The table lists the density of states near the Fermi level and work function of 15 films with (110) faces that contain silicon, calculated with r2SCAN in VASP. The structures come from a prior relaxation with PBEsol.

| crystal | crystal structure | film | DOS within 0.2 eV of the Fermi level (states/eV per atom) | work function (eV) |
|---|---|---|---|---|
| TiVSi4(110) | F222 | 4.0 Å | 0.67 | 3.925 |
| TiTaSi4(110) | C2/m | 3.4 Å | 0.65 | 3.820 |
| MoSiGe(110) | C2/m | 6.0 Å | 0.61 | 4.963 |
| CoNiSiGe(110) | Pmm2 | 8.9 Å | 0.60 | 4.838 |
| W2MoSi6(110) | I4/mmm | 6.8 Å | 0.60 | 4.282 |
| TiTaSi2Ge2(110) | F222 | 8.4 Å | 0.55 | 4.202 |
| CoSi2(110) | – | 9 Å, Si at the surface | 0.52 | 4.937 |
| Mn2RuSi(110) | F-43m | 4.0 Å | 0.51 | 4.362 |
| TiSiGe(110) | F222 | 8.4 Å | 0.51 | 4.000 |
| ZrTiSi4(110) | F222 | 6.4 Å | 0.48 | 3.979 |
| Ti7Ru14Si5Sn2(110) | – | 15 Å, Sn at the surface | 0.34 | 4.290 |
| PdPtSiGe(110) | Pmc2_1 | 9.3 Å | 0.33 | 4.890 |
| ZrSi2(110) | Cmcm | 14.3 Å | 0.30 | 3.039 |
| Fe5Os2Si7(110) | – | 14 Å, Os at the surface | 0.30 | 4.803 |
| NiSi(110) | Pmmn | 8.8 Å | 0.24 | 4.857 |

Across these crystals, the density of states near the Fermi level does not follow the work function in any clear way.